The table below lists the Young's modulus and elastic constant C12 of 13 crystals of three elements, all calculated with MACE-MPA-0+D3(BJ) in MACE.

| crystal | structure | Young's modulus (GPa) | C12 (GPa) |
|---|---|---|---|
| ZrPtSn | half-Heusler | 148.1 | 120.0 |
| GaAlAs2 | P3m1 | 88.2 | 65.6 |
| Ga5AsP4 | R3m | 104.3 | 56.7 |
| MoSeS | P6_3mc | 101.0 | 52.5 |
| Zn3CdTe4 | P-43m | 45.8 | 43.2 |
| GaAlP2 | P-4m2 | 110.0 | 43.1 |
| WSeS | P6_3mc | 103.0 | 39.9 |
| AgIO4 | I-42m | 13.7 | 36.1 |
| BiSb5Se6 | P3m1 | 45.9 | 30.0 |
| InAlSb2 | P-4m2 | 54.0 | 25.9 |
| GaInTe2 | R3m | 40.9 | 22.8 |
| RbZnCl3 | P6_3/mmc | 17.9 | 14.9 |
| BiSbI6 | P312 | 13.0 | 4.6 |

ZrPtSn has the highest Young's modulus in the table, 148.1 GPa, and BiSbI6 the lowest Young's modulus, 13.0 GPa. A higher Young's modulus tends to go with a higher elastic constant C12 in this table.

The trend is not without exceptions. The Young's modulus of GaAlP2 is higher than that of GaAlAs2, 110.0 GPa compared with 88.2 GPa, but the elastic constant C12 of GaAlP2 is lower: 43.1 GPa against 65.6 GPa. Another pair that goes against the trend is WSeS and Zn3CdTe4. Although WSeS has a higher Young's modulus (103.0 GPa, against 45.8 GPa for Zn3CdTe4), its elastic constant C12 is lower: 39.9 GPa as opposed to 43.2 GPa. Averaged over the 3 crystals that contain antimony, the Young's modulus is 37.6 GPa. For the others, it is 77.3 GPa.